This table covers 7 crystals that contain lithium. Their densities of states near the Fermi level were calculated in SIESTA 5.4.2 at the PBE level. Structural relaxation was done separately, with PBEsol. Mean atomic mass is set by the formula alone and is not a calculated quantity.

| crystal | structure | mean atomic mass (u) | DOS within 0.2 eV of the Fermi level (states/eV per atom) |
|---|---|---|---|
| Li5MgP | P4/mmm | 12.9 | 0.3 |
| LiMg2 | P-3m1 | 18.5 | 0.4 |
| LiAgB2C2 | P-3m1 | 26.7 | 0.0 |
| Li3GaIn | R3m | 41.1 | 0.2 |
| Li4ZnIn2Co | R3m | 47.7 | 0.4 |
| Li4In2CoAu | R3m | 64.2 | 0.6 |
| Li2MgMnPd4 | R-3m | 64.9 | 0.2 |

The highest density of states near the Fermi level in the table belongs to Li4In2CoAu (0.6 states/eV per atom), the lowest to LiAgB2C2 (0.0 states/eV per atom). No clear link between mean atomic mass and density of states near the Fermi level appears in these data. Li4In2CoAu and Li2MgMnPd4 have nearly the same mean atomic mass (64.2 u and 64.9 u) but clearly different densities of states near the Fermi level (0.6 states/eV per atom and 0.2 states/eV per atom). Taken as a group, the 3 crystals that contain indium have a mean density of states near the Fermi level of 0.4 states/eV per atom, while the others have one of 0.2 states/eV per atom.